I used the unnamed code with r2SCAN to calculate the mean nearest-neighbour distance and refractive index for 12 crystals that contain silver. The table gives the values I obtained. I added the mean atomic mass for comparison. It is taken from the formula and is not an output of the calculations.

```
crystal              structure  mean atomic mass (u)  mean nearest-neighbour distance (Å)  long-wavelength refractive index
AgBr               zinc blende                    94                                2.704                              2.00
AlAgSiTe3Se                 P1                    89                                2.479                              2.81
Ag4Br3Cl                 Pm-3m                    88                                2.865                              2.25
AlAgSiTe2Se2                C2                    82                                2.444                              2.69
Ag4BrCl3                 Pm-3m                    77                                2.805                              2.17
TaAgO3        cubic perovskite                    67                                2.143                              2.40
Ga2InAg3S6                C2/m                    64                                2.390                              2.65
TaNbAg2O6                  R-3                    59                                2.078                              2.55
GaAg2BS4                   I-4                    53                                2.139                              2.58
Y2ScCu2AgO6                 C2                    46                                1.966                              2.21
Al2CuAgS4                I-42m                    44                                2.312                              2.38
Ca2AlAgS4                I-42m                    43                                2.421                              2.06
```

- There is a rough trend in the table. The crystals with a larger mean nearest-neighbour distance usually also have a higher mean atomic mass.
- I noticed at least one case that does not fit. With 2.421 Å, the mean nearest-neighbour distance of Ca2AlAgS4 is larger than the 2.078 Å of TaNbAg2O6, but the mean atomic mass of Ca2AlAgS4 is lower, at 43 u against 59 u.
- Ag4Br3Cl is another exception: its mean nearest-neighbour distance is larger than that of AgBr (2.865 Å against 2.704 Å), but its mean atomic mass is lower (88 u against 94 u).
- The mean nearest-neighbour distance is almost equal for Ga2InAg3S6 (2.390 Å) and Ca2AlAgS4 (2.421 Å). Their mean atomic mass, however, differs clearly: 64 u for Ga2InAg3S6 and 43 u for Ca2AlAgS4.

These results do not show that each crystal can be made. Some of them exist only on paper.